**Gap between filled and empty levels and maximum atomic spin moment across a set of point defects in crystals that contain oxygen**

We calculated the gap between filled and empty levels and maximum atomic spin moment of 11 point defects in crystals that contain oxygen with MS2, running the calculations in GPAW. The table gathers the results. The structures used here were relaxed beforehand with PBE, another method.

| crystal | crystal structure | defect | gap between filled and empty levels (eV) | max. spin moment of an atom (μB) |
|---|---|---|---|---|
| Li2NiW2O8 | P-1 | O vacancy (next to 2 Li, 1 Ni and 1 W), cell of 25 atoms | 0.00 | 1.663 |
| HgSO4 | – | Ga-doped, sheet, cell of 24 atoms | 0.54 | 0.408 |
| HfTiO4 | Pmma | 12.5% N | 0.00 | 0.287 |
| SiO2 | C2 | Ag-doped, cell of 24 atoms | 1.01 | 0.267 |
| ZnSnO3 | R32 | N-doped, cell of 40 atoms | 1.02 | 0.266 |
| Ta2O5 | Cmmm | 20% N | 0.00 | 0.253 |
| Cd2Sn3O8 | C2/m | Cd-on-Sn antisite (site 2 of 2), cell of 26 atoms | 0.30 | 0.245 |
| BeO | wurtzite | 12.5% Li, +2.4% biaxial strain in the (0001) plane | 0.00 | 0.165 |
| SrCu2O2 | I4_1/amd | N-doped, cell of 30 atoms | 0.24 | 0.164 |
| RbClO3 | R3m | 25% Sr | 0.37 | 0.079 |
| TaAlPb2O6 | P4/mmm | O vacancy (next to 2 Ta), cell of 29 atoms | 0.00 | 0.003 |

Plotting gap between filled and empty levels against maximum atomic spin moment for these crystals would give no clear trend.